**Calculation of elastic constant C33 and lattice parameter c for crystals of space group R-3c that contain oxygen**

Below, 14 crystals of space group R-3c that contain oxygen are listed together with their elastic constant C33 and lattice parameter c, which were obtained from PBEsol calculations in Quantum ESPRESSO. Unlike the other columns, the mean atomic mass follows directly from the formula.

```
crystal  mean atomic mass (u)  C33 (GPa)  c (Å)
LiNO3                   13.79      69.95  14.91
MgCO3                   16.86     147.85  14.93
NaNO3                   17.00      31.49  16.51
CaCO3                   20.02      86.52  16.88
MgSiO3                  20.08     147.61  14.53
Al2O3                   20.39     464.80  13.03
CaSiO3                  23.23      84.11  16.18
ZnCO3                   25.08     156.48  14.89
CaGeO3                  32.14      78.43  16.04
CdCO3                   34.48     101.95  16.22
Ga2O3                   37.49     344.51  13.44
AlInO3                  37.96     303.51  12.85
LaAlO3                  42.78     405.73  13.06
In2O3                   55.53     210.21  14.50
```

The highest elastic constant C33 in the table is found for Al2O3 (464.80 GPa), the lowest for NaNO3 (31.49 GPa). Crystals with a higher elastic constant C33 tend to have a smaller lattice parameter c. An exception is found in CdCO3 and LiNO3: the elastic constant C33 of CdCO3 is higher (101.95 GPa against 69.95 GPa), yet its lattice parameter c is larger (16.22 Å against 14.91 Å). The mean elastic constant C33 is 391.35 GPa for the 3 crystals that contain aluminium and 132.65 GPa for all others.